# Crystals of two elements, formation energy and entropy at 298 K

The table below holds the formation energy and entropy at 298 K for 16 crystals of two elements. All values are computed with PBE in VASP.

```
crystal	formation energy (eV/atom)	entropy at 298 K (J/(K·mol of atoms))
ZnO (zinc blende)	-1.43	23.1
SiC (zinc blende)	-0.27	8.6
ScAg (CsCl type)	-0.28	42.8
ZnO (rock salt)	-1.29	25.4
InPd (CsCl type)	-0.48	46.6
NaBr (rock salt)	-1.65	44.6
LiCl (rock salt)	-1.84	30.8
NaCl (rock salt)	-1.83	36.8
GaCo (CsCl type)	-0.27	30.6
HgS (zinc blende)	-0.12	45.2
PbF2 (fluorite)	-2.39	38.6
YCu (CsCl type)	-0.25	43.7
BaSe (rock salt)	-2.08	46.8
InRh (CsCl type)	-0.39	39.0
InAs (zinc blende)	-0.24	40.0
NbW (CsCl type)	-0.05	32.4
```

The entropy at 298 K and the formation energy do not follow each other in any clear way here. LiCl and GaCo have nearly the same entropy at 298 K (30.8 J/(K·mol of atoms) and 30.6 J/(K·mol of atoms)), but clearly different formation energy: -1.84 eV/atom against -0.27 eV/atom. Of all the crystals here, BaSe has the highest entropy at 298 K (46.8 J/(K·mol of atoms)) and SiC the lowest entropy at 298 K (8.6 J/(K·mol of atoms)).